The table lists the electron affinity and band gap of 7 films with (11-20) faces, calculated with revPBE in PySCF 2.15.1. The geometries come from an earlier relaxation with PBE.

| crystal | crystal structure | film | electron affinity (eV) | band gap (eV) |
|---|---|---|---|---|
| GaInAsN(11-20) | P3m1 | 3.8 Å | 3.50 | 1.75 |
| B2SbP(11-20) | P3m1 | 8.7 Å | 4.32 | 0.45 |
| HgZnTe2(11-20) | R3m | 6.8 Å | 3.78 | 1.28 |
| AlInAsP(11-20) | P3m1 | 10.3 Å | 3.81 | 1.31 |
| Cd3SeS2(11-20) | P3m1 | 6.4 Å | 3.88 | 1.80 |
| B2PN(11-20) | R3m | 5.8 Å | 4.14 | 1.23 |
| Al2GaSb2As(11-20) | P3m1 | 6.4 Å | 4.62 | 0.22 |

Al2GaSb2As(11-20) shows the largest electron affinity, 4.62 eV. At the other end, GaInAsN(11-20) has the smallest electron affinity, 3.50 eV. The electron affinity mostly decreases as the band gap increases, so a larger band gap usually means a smaller electron affinity. Cd3SeS2(11-20) and HgZnTe2(11-20) run against this tendency. Cd3SeS2(11-20) has the larger band gap of the two (1.80 eV against 1.28 eV), yet its electron affinity is larger (3.88 eV against 3.78 eV).